Point defects in crystals that contain selenium: change in volume per atom, density of states near the Fermi level and distance to the site's neighbours

Using VASP with PBE+D3(BJ), the change in volume per atom, density of states near the Fermi level and distance to the site's neighbours were calculated for 13 point defects in crystals that contain selenium, and the results are collected below.

| crystal | crystal structure | defect | change in volume (%) | DOS within 0.4 eV of the Fermi level (states/eV per atom) | mean distance to neighbours (Å) |
|---|---|---|---|---|---|
| TaTeSe | R3m | 25% Bi | 1.491 | 0.71 | 2.921 |
| ScNbSe2S2 | P3m1 | I-doped, cell of 24 atoms | 3.642 | 0.55 | 2.853 |
| TaMo3Se2S6 | Pm | 16.7% As | 0.370 | 0.37 | 2.590 |
| TaMoSe4 | P-3m1 | P-doped, cell of 36 atoms | -0.462 | 0.37 | 2.440 |
| TaMoTeSe3 | P3m1 | Bi-doped, cell of 24 atoms | -0.741 | 0.36 | 3.044 |
| TiSnSe4 | P-3m1 | V-doped, +1% biaxial strain in the (0001) plane, cell of 24 atoms | -0.793 | 0.35 | 2.567 |
| HfTaW2Se8 | P-6m2 | 4.17% P | -0.904 | 0.34 | 2.522 |
| Ti2Se3S | P3m1 | I-doped, cell of 24 atoms | 3.332 | 0.34 | 2.776 |
| Pt4Te3Se5 | P3m1 | 6.67% Bi | 1.488 | 0.32 | 2.747 |
| Pt5Te2Se3S5 | Cm | 20% Bi | 10.555 | 0.28 | 2.934 |
| Pt3Se4S2 | P-3m1 | Cl-doped, cell of 36 atoms | 0.543 | 0.27 | 2.547 |
| HfTeSe | P3m1 | Cl-doped, cell of 27 atoms | -0.337 | 0.25 | 2.676 |
| HfTiSe2S2 | Pm | N-doped, cell of 24 atoms | -1.786 | 0.18 | 1.993 |

As a rule, though not without exception, the crystals with a larger distance to the site's neighbours also show a larger change in volume per atom. The tendency does not hold for Bi-doped TaMoTeSe3 compared with Pt4Te3Se5 with 6.67% Bi. Although the distance to the site's neighbours of Bi-doped TaMoTeSe3 is larger, 3.044 Å as opposed to 2.747 Å, its change in volume per atom of -0.741 % is smaller than the 1.488 % of Pt4Te3Se5 with 6.67% Bi.